**Calculated bulk modulus and elastic constant C33 of crystals of space group P6_3/mmc**

What follows are 15 crystals of space group P6_3/mmc with their bulk modulus and elastic constant C33. Every value comes from our own PET-OMAD-S calculations in UPET.

| crystal | bulk modulus (GPa) | C33 (GPa) |
|---|---|---|
| KZnP | 38 | 42 |
| InSiB | 70 | 67 |
| InGeB | 64 | 70 |
| Mg2Ag | 42 | 70 |
| Al3Sn | 63 | 91 |
| SrAl2P2 | 65 | 120 |
| SiGe | 77 | 158 |
| Ag3As | 90 | 159 |
| Nb2SiAs | 149 | 214 |
| HfBeSi | 144 | 249 |
| Ti3Al3C5 | 205 | 357 |
| CoAgO2 | 176 | 373 |
| AlW2N | 248 | 408 |
| NbMoN2 | 318 | 698 |
| MoN2 | 319 | 852 |

On the whole, the bulk modulus goes up as the elastic constant C33 goes up. Expect some exceptions. For Al3Sn and InSiB the rule breaks down. The elastic constant C33 is 91 GPa for Al3Sn and 67 GPa for InSiB, while the bulk modulus is 63 GPa for Al3Sn and 70 GPa for InSiB, so the bulk modulus of Al3Sn is lower. Of all the entries, MoN2 has the highest elastic constant C33, at 852 GPa, and KZnP has the lowest, at 42 GPa.